# Exercise: comparing density and mean nearest-neighbour distance across crystals that contain magnesium

We start from a table of 9 crystals that contain magnesium. The columns give the density and mean nearest-neighbour distance, which were obtained from PET-OMat-S calculations run in UPET 0.3.1. The mean atomic mass needs no calculation of the electronic structure. The formula is enough to give it.

| crystal | structure | density (g/cm³) | mean nearest-neighbour distance (Å) | mean atomic mass (u) |
|---|---|---|---|---|
| MgH2SeO5 | C2/c | 3.03 | 1.488 | 20.6 |
| YMg2B6 | Cmmm | 3.55 | 2.045 | 22.5 |
| MgCuO2 | R-3m | 5.13 | 2.124 | 30.0 |
| Mg5Cd2O7 | C2/m | 4.97 | 2.115 | 32.7 |
| MgGaInO4 | R3m | 5.35 | 2.012 | 39.0 |
| Mg3CdSn2O8 | Imm2 | 5.17 | 2.081 | 39.3 |
| Mg3CdTe4 | Cm | 4.13 | 2.826 | 87.0 |
| MgAu | NiAs type | 8.59 | 2.756 | 110.6 |
| MgPb3Se4 | Pm-3m | 7.07 | 3.045 | 120.2 |

Now compare density with mean atomic mass. On the whole, the crystals with a higher density are also the ones whose mean atomic mass is higher. An exception appears with MgCuO2 and Mg3CdTe4. Although MgCuO2 has the higher density (5.13 g/cm³ against 4.13 g/cm³), its mean atomic mass of 30.0 u is lower than the 87.0 u of Mg3CdTe4. Although its atoms are heavier, Mg3CdTe4 is the less dense of the two, because they take up more room: 34.986 Å³ per atom against 9.699 Å³ for MgCuO2. The density ranges from 3.03 g/cm³ for MgH2SeO5 up to 8.59 g/cm³ for MgAu.